## Computed minimum direct gap and effective hole mass across crystals that contain yttrium

Calculated values of minimum direct gap and effective hole mass are given for 6 crystals that contain yttrium. The calculations used PBE in SIESTA. Each structure had first been relaxed with LDA. Mean atomic masses are taken from the formulae, not from the calculations.

```
crystal             minimum direct gap (eV)  mean atomic mass (u)  hole mass (mₑ)
Y2Si3O9 (P6_3/mcm)                      5.1                  29.0            3.44
YNbSiGeO8 (I-4m2)                       3.2                  34.2            2.72
YSc3InN5 (Cm)                           1.3                  40.9            0.62
YNbO4 (P-4m2)                           2.1                  41.0            1.36
YScInN3 (C2/m)                          1.0                  48.5            0.39
LuYTa2O8 (P2)                           4.4                  62.8            1.81
```

As a tendency, a larger minimum direct gap goes with a larger effective hole mass. LuYTa2O8 and YNbSiGeO8 run against this: LuYTa2O8 has the larger minimum direct gap (4.4 eV against 3.2 eV), yet its effective hole mass is smaller, 1.81 mₑ against 2.72 mₑ. The largest effective hole mass belongs to Y2Si3O9 and the smallest effective hole mass to YScInN3.